# Calculated mean nearest-neighbour distance and band gap for crystals of space group C2/m

Calculated mean nearest-neighbour distance and band gap for 6 crystals of space group C2/m are tabulated here. Method: rSCAN, program: GPAW.

```
crystal,mean nearest-neighbour distance (Å),band gap (eV)
CuH4Cl2O2,1.353,0.9
CsYNi4As4,2.476,0.0
CoH4Cl2O2,1.363,1.6
CsLaNi4As4,2.515,0.0
Al2WMo,2.688,0.0
MgH4Cl2O2,1.367,6.1
```

CoH4Cl2O2 (mean nearest-neighbour distance 1.363 Å, band gap 1.6 eV) and MgH4Cl2O2 (mean nearest-neighbour distance 1.367 Å, band gap 6.1 eV) match in mean nearest-neighbour distance but not in band gap. As a rule, though not without exceptions, a crystal with a larger mean nearest-neighbour distance has a smaller band gap. The comparison between MgH4Cl2O2 and CuH4Cl2O2 breaks the pattern. The mean nearest-neighbour distance is 1.367 Å for MgH4Cl2O2 and 1.353 Å for CuH4Cl2O2, but the band gap of MgH4Cl2O2, 6.1 eV, is larger than the 0.9 eV found for CuH4Cl2O2.